## Calculated mean nearest-neighbour distance and formation energy of crystals that contain platinum

Below are 14 crystals that contain platinum with their mean nearest-neighbour distance and formation energy. The values come from PBE+D3(BJ) calculations run in the unnamed code. The mean atomic mass comes from the formula alone, not from the calculations.

| crystal | structure | mean atomic mass (u) | mean nearest-neighbour distance (Å) | formation energy (eV/atom) |
|---|---|---|---|---|
| PtSnS4 | P-3m1 | 73.67 | 2.4865 | -0.495 |
| PtWS4 | P2/m | 84.53 | 2.4019 | -0.410 |
| NbPtSe3S | P3m1 | 92.83 | 2.5189 | -0.624 |
| TiPt3Se7S | P3m1 | 101.50 | 2.5109 | -0.577 |
| ZrPt3Se7S | P3m1 | 105.11 | 2.5411 | -0.657 |
| Pt3Se4S2 | P3m1 | 107.25 | 2.4769 | -0.401 |
| TaPt3Se6S2 | Pm | 108.68 | 2.4587 | -0.472 |
| ZrPt3Se8 | P-3m1 | 109.02 | 2.5464 | -0.527 |
| Pt2Se3S | P3m1 | 109.86 | 2.4893 | -0.395 |
| Pt4TeSe4S3 | P3m1 | 110.00 | 2.5231 | 0.026 |
| HfPt3Se7S | Pm | 112.38 | 2.5065 | -0.574 |
| PtMoTe2Se2 | P3m1 | 117.36 | 2.6058 | -0.178 |
| Pt6Te6Se5S | P31m | 131.28 | 2.5986 | -0.367 |
| PdPtTe4 | P2/m | 135.32 | 2.6999 | -0.366 |

The mean atomic mass mostly follows the mean nearest-neighbour distance. A larger mean nearest-neighbour distance usually comes with a higher mean atomic mass. NbPtSe3S and TaPt3Se6S2 go against this. Although NbPtSe3S has the larger mean nearest-neighbour distance of the two (2.5189 Å and 2.4587 Å), its mean atomic mass of 92.83 u is lower than the 108.68 u of TaPt3Se6S2. The mean nearest-neighbour distance alone does not settle the mean atomic mass. PtSnS4 and Pt3Se4S2 are close in mean nearest-neighbour distance (2.4865 Å, 2.4769 Å) yet differ clearly in mean atomic mass (73.67 u, 107.25 u).